This table covers 7 crystals of space group I4_1/amd. It shows maximum zone-centre phonon frequency without LO shift, elastic constant C12 and elastic constant C33. Each value is a PET-OMAD-S result from UPET.

| crystal | max. phonon at Γ, no LO shift (cm⁻¹) | C12 (GPa) | C33 (GPa) |
|---|---|---|---|
| Sb2Se | 167.3 | 38 | 107.7 |
| NbAl | 325.7 | 146 | 261.7 |
| ScInN2 | 511.7 | 105 | 312.1 |
| Ge2C | 595.8 | 74 | 195.9 |
| ZrO2 | 603.6 | 106 | 204.9 |
| HfO2 | 639.0 | 106 | 227.3 |
| CaCrO4 | 924.5 | 24 | 181.6 |

As a rule, a higher elastic constant C12 goes with a higher elastic constant C33. Some crystals may not follow it. Take ZrO2 and ScInN2. ZrO2 has the higher elastic constant C12, 106 GPa against 105 GPa. But its elastic constant C33 is lower, 204.9 GPa against 312.1 GPa. ScInN2 and ZrO2 have nearly the same elastic constant C12, 105 GPa and 106 GPa. Their elastic constant C33 differs clearly: 312.1 GPa against 204.9 GPa. Of all the crystals here, ScInN2 has the highest elastic constant C33. Its value is 312.1 GPa. The lowest elastic constant C33 is that of Sb2Se, 107.7 GPa.